## Calculated mean nearest-neighbour distance and density of crystals that contain germanium

Here we give the mean nearest-neighbour distance and density of 11 crystals that contain germanium. The values come from rVV10 calculations in the unnamed code. The mean atomic mass needs no calculation. The formula fixes it.

\begin{tabular}{lrrrr}
\hline
crystal & structure & mean atomic mass (u) & mean nearest-neighbour distance (Å) & density (g/cm³) \\
\hline
SiGeO4 & I4\_1/a & 27.5 & 1.684 & 4.0 \\
MgSiGe2O5 & P3m1 & 30.8 & 1.936 & 3.8 \\
MgGeSn2O4 & Pm & 49.8 & 2.067 & 4.7 \\
TaSi4Ge2C3 & P3m1 & 47.5 & 2.101 & 5.4 \\
Y2Ge2O5 & P-3m1 & 44.8 & 2.317 & 4.9 \\
InGe2BiS5 & P3m1 & 69.9 & 2.650 & 4.9 \\
MgGeSe2 & P4mm & 63.7 & 2.656 & 4.0 \\
GeSnTe3 & P2\_1/c & 114.8 & 2.737 & 5.5 \\
Ga2GeBi2Se7 & P-3m1 & 98.6 & 2.788 & 6.3 \\
GeTe & NiAs type & 100.1 & 3.070 & 5.8 \\
GeBi2Sb2Te7 & P3m1 & 135.6 & 3.095 & 6.6 \\
\hline
\end{tabular}

- The mean nearest-neighbour distance and the mean atomic mass tend to rise together. A larger mean nearest-neighbour distance usually comes with a higher mean atomic mass.
- MgGeSn2O4 and Y2Ge2O5 are a counterexample. With 2.317 Å against 2.067 Å, Y2Ge2O5 has the larger mean nearest-neighbour distance. But its mean atomic mass is lower: 44.8 u, against 49.8 u for MgGeSn2O4.
- Of all crystals here, GeBi2Sb2Te7 has the largest mean nearest-neighbour distance. Its value is 3.095 Å. The smallest mean nearest-neighbour distance belongs to SiGeO4, with 1.684 Å.

Not every crystal here may be possible to make. Calculations of this kind cannot tell, and some are known only on paper.